# Calculated surface energy and net spin moment per atom for films that contain oxygen

Using VASP 6.6.1 and r2SCAN, I worked out the surface energy and net spin moment per atom of 6 films that contain oxygen. The results are gathered in the table.

| crystal | crystal structure | film | surface energy (J/m²) | net moment per atom (μB) |
|---|---|---|---|---|
| Sr2VO4(001) | I4/mmm | 18.9 Å | 0.72 | 0.1 |
| VO2(100) | P4_2/mnm | 6.8 Å | 0.84 | 0.3 |
| NbCrO4(100) | I-4m2 | 7.7 Å | 0.87 | 0.5 |
| KMgNiIO6(11-20) | P312 | 5.2 Å | 0.93 | 0.2 |
| NbNiO4(010) | P2/c | 10.9 Å | 1.26 | 0.2 |
| Mg4NiO5(100) | C2/m | 12.8 Å | 3.48 | 0.2 |

Mg4NiO5(100) has the highest surface energy here (3.48 J/m²), while Sr2VO4(001) sits at the other end with 0.72 J/m². Here the net spin moment per atom and the surface energy appear to go their own ways. If I separate the 3 crystals that contain nickel from the others, their mean surface energy comes to 1.89 J/m², compared with 0.81 J/m².